# Calculated defect formation energy, outward shift of the neighbours and maximum shift of a host atom of point defects in crystals that contain tantalum

PET-OMat-S calculations performed in UPET 0.3.1 provide the defect formation energy, outward shift of the neighbours and maximum shift of a host atom of the 8 point defects in crystals that contain tantalum collected here.

| crystal | crystal structure | defect | defect formation energy (eV) | mean outward shift of neighbours (Å) | max. shift of a host atom (Å) |
|---|---|---|---|---|---|
| TaRuSb | half-Heusler | Ru-on-Sb antisite, cell of 24 atoms | 3.481 | −0.09 | 0.1 |
| TiTaAl2 | Pmmm | Ta vacancy, cell of 31 atoms | 1.565 | −0.03 | 0.0 |
| TaV4Cr | F-43m | Cr-on-V antisite, cell of 24 atoms | −0.113 | −0.03 | 0.0 |
| Zr3TaC4 | R-3m | Zr-on-Ta antisite, cell of 32 atoms | −0.406 | 0.05 | 0.0 |
| TiTaCN | R3m | N-on-C antisite, cell of 28 atoms | −1.079 | 0.04 | 0.0 |
| TaNb4N5 | P-6m2 | Ta-on-Nb antisite (site 1 of 2), cell of 40 atoms | −0.119 | −0.02 | 0.0 |
| TaRuWMo | F-43m | Ru-on-Mo antisite, cell of 32 atoms | 0.340 | 0.05 | 0.1 |
| TaNbCo4 | F-43m | Ta vacancy, cell of 23 atoms | 2.380 | −0.05 | 0.3 |

Defect formation energy and outward shift of the neighbours are negatively correlated in this set: crystals whose defect formation energy is higher mostly have a smaller outward shift of the neighbours. The Ru-on-Mo antisite in TaRuWMo and the Ta-on-Nb antisite in TaNb4N5 run counter to this tendency. With 0.340 eV, the Ru-on-Mo antisite in TaRuWMo has a higher defect formation energy than the Ta-on-Nb antisite in TaNb4N5 with −0.119 eV, but a larger outward shift of the neighbours: 0.05 Å compared with −0.02 Å.